Below are the volume per atom, minimum optical phonon frequency, formation energy and density of 8 crystals of space group Pmmm. All values were calculated with PET-OMAD-S, using UPET 0.3.1.

```
crystal     volume per atom (Å³)  min. optical phonon at Γ (cm⁻¹)  formation energy (eV/atom)  density (g/cm³)
CsSnI2Cl                  40.473                           −44.04                      −1.183              4.4
Na6SeC                    28.186                           −84.69                       0.180              1.7
Ge6Te3SeS2                23.024                          −147.16                      −0.101              5.8
Zr2TiTaSi4                16.155                           −56.62                      −0.528              6.7
Al3CuPtRh                 15.898                           −65.23                      −0.454              7.7
Al3CuPtRu                 15.859                           −61.60                      −0.344              7.7
TaVSiGe                   14.666                          −107.49                      −0.225              9.4
Hf3Ti5N8                  10.192                           111.97                      −1.928              9.0
```

In most cases, a crystal whose minimum optical phonon frequency is higher has a lower formation energy. Compare Na6SeC with Ge6Te3SeS2: the minimum optical phonon frequency is −84.69 cm⁻¹ and −147.16 cm⁻¹, so Na6SeC has the higher minimum optical phonon frequency. The formation energy of Na6SeC (0.180 eV/atom) is nevertheless higher than that of Ge6Te3SeS2 (−0.101 eV/atom). Highest value of formation energy: Na6SeC, 0.180 eV/atom. Lowest value: Hf3Ti5N8, −1.928 eV/atom. The table reports imaginary frequencies as negative values. A structure with at least one of them is not stable in the form shown.